Crystals of space group R-3m: formation energy and minimum optical phonon frequency

Here we give the formation energy and minimum optical phonon frequency of 17 crystals of space group R-3m. The values come from PET-OMat-S calculations in UPET 0.3.1.

\begin{tabular}{lrr}
\hline
crystal & formation energy (eV/atom) & min. optical phonon at Γ (cm⁻¹) \\
\hline
In2SbP & 0.02 & 60.2 \\
Ti2Fe4GeC & 0.03 & -270.3 \\
CdFe6Si & 0.04 & 106.0 \\
TiAlC2 & -0.11 & 214.8 \\
Zr2FeAu3 & -0.16 & -51.0 \\
Cu5Ir & 0.39 & -86.4 \\
SiC & 0.04 & 237.4 \\
MnNi2Pt & -0.02 & 70.6 \\
Cd2SbCl & -0.34 & -55.2 \\
Ta2Nb2WP5 & -0.33 & -35.9 \\
MgSnTe2 & -0.54 & 55.2 \\
Cd2BiCl & -0.28 & -52.8 \\
GaIn4Sb4As & 0.03 & 24.4 \\
Si5SnN8 & -0.65 & 176.5 \\
Zn4CdFeAu2 & -0.03 & 37.2 \\
Mn2TeSe & -0.21 & 77.8 \\
SrHfSb2 & -0.72 & 82.5 \\
\hline
\end{tabular}

No clear pattern connects the minimum optical phonon frequency with the formation energy in this table. Of all crystals here, Cu5Ir has the highest formation energy. Its value is 0.39 eV/atom. The lowest formation energy belongs to SrHfSb2, with -0.72 eV/atom. Look for negative numbers in the frequency column. Each one is an imaginary frequency. A structure with such a frequency is not stable in this form. These calculations do not show whether all of these crystals can be made. Some of them exist only on paper.